Listed below are 6 films with (10-10) faces with their density of states near the Fermi level, surface energy and work function, as obtained from PBEsol calculations in VASP 6.6.1.

| crystal | crystal structure | film | DOS within 0.2 eV of the Fermi level (states/eV per atom) | surface energy (J/m²) | work function (eV) |
|---|---|---|---|---|---|
| ZrAl2(10-10) | P6_3/mmc | 9.1 Å | 0.613 | 1.851 | 3.86 |
| InNi(10-10) | P6/mmm | 16.5 Å | 0.626 | 1.316 | 4.22 |
| AlAg(10-10) | R-3m | 5.9 Å | 0.357 | 1.000 | 4.35 |
| ZnCoTe2(10-10) | P-3m1 | 7.3 Å | 0.556 | 0.372 | 4.64 |
| NbCu(10-10) | NiAs type | 6.9 Å | 0.565 | 1.110 | 4.70 |
| Al3Pt2(10-10) | P-3m1 | 10.9 Å | 0.286 | 2.111 | 4.79 |

In general, a higher density of states near the Fermi level goes with a smaller work function in this table, although the relation does not hold for every pair. Against this tendency, the work function of NbCu(10-10) (4.70 eV) is larger than that of AlAg(10-10) (4.35 eV), even though the density of states near the Fermi level of NbCu(10-10) (0.565 states/eV per atom) is higher than that of AlAg(10-10) (0.357 states/eV per atom). At the upper end of the range of density of states near the Fermi level lies InNi(10-10) with 0.626 states/eV per atom. At the lower end lies Al3Pt2(10-10) with 0.286 states/eV per atom.